**Crystals of space group P3m1 compared by density of states near the Fermi level and maximum atomic spin moment**

The values of density of states near the Fermi level and maximum atomic spin moment in this table are calculated, not measured. They come from rev-vdW-DF2 runs in VASP 6.6.1 for 19 crystals of space group P3m1. Some of these crystals exist only on paper. The calculations do not tell which of them can be made.

| crystal | DOS within 0.2 eV of the Fermi level (states/eV per atom) | max. spin moment of an atom (μB) |
|---|---|---|
| VPt2Te3Se3 | 0.46 | 1.694 |
| VPtTe2Se2 | 0.53 | 1.547 |
| VPtSe3S | 0.48 | 1.354 |
| ReWTe2Se2 | 0.61 | 0.423 |
| CuGe2SnO5 | 0.26 | 0.133 |
| VPbAsN | 0.54 | 1.043 |
| VPtSnSe6 | 0.37 | 1.422 |
| HfReTe4 | 0.60 | 0.949 |
| ReSnS4 | 0.43 | 0.772 |
| V2Te3Se | 0.48 | 0.866 |
| Cr2PtTe4Se2 | 0.43 | 2.809 |
| V2Te2SeS | 0.75 | 0.825 |
| Fe2PBr | 0.97 | 1.993 |
| VSn2SeS5 | 0.25 | 1.169 |
| ZnCu2SnO5 | 0.55 | 0.235 |
| CrSbCl | 0.74 | 3.363 |
| MnSnN2 | 0.44 | 2.223 |
| ReSnSe4 | 0.50 | 0.850 |
| CrSbS3 | 0.44 | 2.883 |

Knowing the maximum atomic spin moment of a crystal in this table says little about its density of states near the Fermi level. The 3 crystals that contain chromium have a mean maximum atomic spin moment of 3.018 μB. The others have a mean of 1.094 μB. The maximum atomic spin moment is largest for CrSbCl, with 3.363 μB. It is smallest for CuGe2SnO5, with 0.133 μB.